The table lists the electron affinity, ionisation energy and minimum direct gap of 17 films that contain caesium. All values were calculated with r2SCAN in VASP. The geometries used here come from an earlier relaxation with PBE.

```
crystal,crystal structure,film,electron affinity (eV),ionisation energy (eV),minimum direct gap (eV)
CsRbO(11-20),–,"8 Å, Rb at the surface",1.10,1.68,0.6
CsKO(11-20),–,"8 Å, K at the surface",1.10,1.76,0.7
Cs2SnI6(111),Fm-3m,13.9 Å,5.29,6.00,0.7
Cs2O(11-20),–,"8 Å, Cs at the surface",1.06,1.90,0.9
CsLaNF(11-20),R3m,7.7 Å,0.86,1.88,1.0
CsNa2BO3(100),–,"9 Å, O at the surface",1.93,4.19,2.4
Cs3Na6B3Se2O7(100),–,"9 Å, Se at the surface",1.35,3.52,2.4
CsH(110),CsCl type,13.6 Å,0.36,2.97,3.2
Cs2TeCl6(111),Fm-3m,6.2 Å,3.19,6.30,3.3
Cs2SnCl6(100),Fm-3m,7.6 Å,4.20,7.52,3.3
Cs2RbTlI4(11-20),–,"11 Å, Tl at the surface",1.65,5.59,4.0
CsRbI2(11-20),–,"11 Å, Rb at the surface",1.38,5.47,4.1
CsMgICl2(11-20),–,"7 Å, I at the surface",2.05,6.25,4.2
CsRbF2(11-20),R-3m,8.4 Å,0.39,5.51,5.1
CsNaF2(11-20),R-3m,9.5 Å,0.45,5.74,5.3
CsRbClF(110),P4mm,12.6 Å,0.76,6.11,5.3
CsClO3(100),Pmn2_1,13.1 Å,0.79,6.57,5.8
```

At 5.8 eV, the minimum direct gap of CsClO3(100) is the largest in the set. At 0.6 eV, that of CsRbO(11-20) is the smallest. The data show a tendency for the minimum direct gap and the ionisation energy to move together. A crystal with a larger minimum direct gap mostly has a higher ionisation energy.

One exception concerns CsNaF2(11-20) and Cs2SnCl6(100). Of the two, CsNaF2(11-20) has the larger minimum direct gap, at 5.3 eV compared with 3.3 eV. Its ionisation energy of 5.74 eV is nevertheless lower than the 7.52 eV found for Cs2SnCl6(100). The tendency also fails for CsH(110) and Cs2SnI6(111). Of the two, CsH(110) has the larger minimum direct gap, at 3.2 eV, while Cs2SnI6(111) has 0.7 eV. The ionisation energy of CsH(110), at 2.97 eV, is lower than that of Cs2SnI6(111), at 6.00 eV. The 5 crystals that contain chlorine have a mean minimum direct gap of 4.4 eV. The remaining crystals average 2.5 eV.